# Calculated densities of states near the Fermi level of crystals of four elements

The table lists the densities of states near the Fermi level of 10 crystals of four elements, calculated with LAK in VASP. The structures used here had been relaxed previously with a separate method, PBE. Unlike the other columns, the mean atomic mass is obtained directly from the formula and not from the calculations.

```
crystal,mean atomic mass (u),DOS within 0.2 eV of the Fermi level (states/eV per atom)
TaNbAsP (Imm2),95,0.150
NbSi3Ge2C2 (Cm),43,0.160
Sr2TaSnO6 (Fm-3m),57,0.195
Zn3Cd3Te2C2 (Cmm2),81,0.203
Sr2AlCdBi4 (I-4m2),144,0.237
HfNb2MoN4 (Cm),65,0.253
Zr2HfTiN4 (P4mm),58,0.367
La2AgAu4Pb (R-3m),173,0.377
VNi3Si3Ge (Pm),48,0.464
Ni3GeS4O (P-6m2),44,0.565
```

Among the crystals listed, the density of states near the Fermi level gives no clear indication of the mean atomic mass. The highest and lowest values of the density of states near the Fermi level are those of Ni3GeS4O (0.565 states/eV per atom) and TaNbAsP (0.150 states/eV per atom).